Density, maximum zone-centre phonon frequency without LO shift, formation energy and minimum optical phonon frequency of crystals of two elements

Calculated values of the density, maximum zone-centre phonon frequency without LO shift, formation energy and minimum optical phonon frequency for 6 crystals of two elements are collected in the table. The calculations used r2SCAN in VASP.

| crystal | structure | density (g/cm³) | max. phonon at Γ, no LO shift (cm⁻¹) | formation energy (eV/atom) | min. optical phonon at Γ (cm⁻¹) |
|---|---|---|---|---|---|
| AgW3 | Fm-3m | 16.9 | 169.08 | 0.7375 | 94.4 |
| NiW | P4/mmm | 15.5 | 224.32 | 0.1186 | 173.0 |
| YSn3 | Cu3Au type | 7.1 | 147.00 | −0.4098 | 63.6 |
| Co2P | antifluorite | 7.4 | 418.60 | −0.4929 | 314.7 |
| AlNi | Pmmn | 6.0 | 391.08 | −0.6253 | 74.5 |
| TiS | NiAs type | 4.5 | 344.00 | −1.5899 | 244.4 |

In most cases, a crystal with a higher formation energy also has a higher density. Against this tendency, YSn3 has a higher formation energy than Co2P (−0.4098 eV/atom against −0.4929 eV/atom) and still a lower density (7.1 g/cm³ against 7.4 g/cm³). AgW3 has the highest density in the table, 16.9 g/cm³, and TiS the lowest, 4.5 g/cm³.